The mean nearest-neighbour distance and band gap of crystals of space group R-3

Here are 12 crystals of space group R-3, each with its mean nearest-neighbour distance and band gap as calculated by PBE. The calculations were run in GPAW 26.7.0.

| crystal | mean nearest-neighbour distance (Å) | band gap (eV) |
|---|---|---|
| Ba2MgB6O12 | 1.53 | 5.241 |
| CsAsF6 | 1.96 | 5.069 |
| CaCdC2O6 | 1.51 | 3.425 |
| CdTiO3 | 1.97 | 2.967 |
| KV2SbO8 | 1.85 | 2.715 |
| Si3C | 1.86 | 0.000 |
| Cr2Te3 | 2.72 | 0.000 |
| Ni5CuSe6 | 2.49 | 0.000 |
| MnFeO3 | 1.93 | 0.000 |
| ScNbS3 | 2.52 | 0.000 |
| ScNbSe3 | 2.66 | 0.000 |
| ScNbTe3 | 2.85 | 0.000 |

The mean nearest-neighbour distance ranges from 1.51 Å for CaCdC2O6 up to 2.85 Å for ScNbTe3. Crystals with a larger mean nearest-neighbour distance tend to have a smaller band gap.

The tendency does not hold everywhere. Compared with KV2SbO8, CsAsF6 has a larger mean nearest-neighbour distance (1.96 Å against 1.85 Å) but a larger band gap (5.069 eV against 2.715 eV). The crystals CsAsF6 and MnFeO3 have nearly the same mean nearest-neighbour distance, 1.96 Å and 1.93 Å, yet their band gap differs clearly: 5.069 eV against 0.000 eV.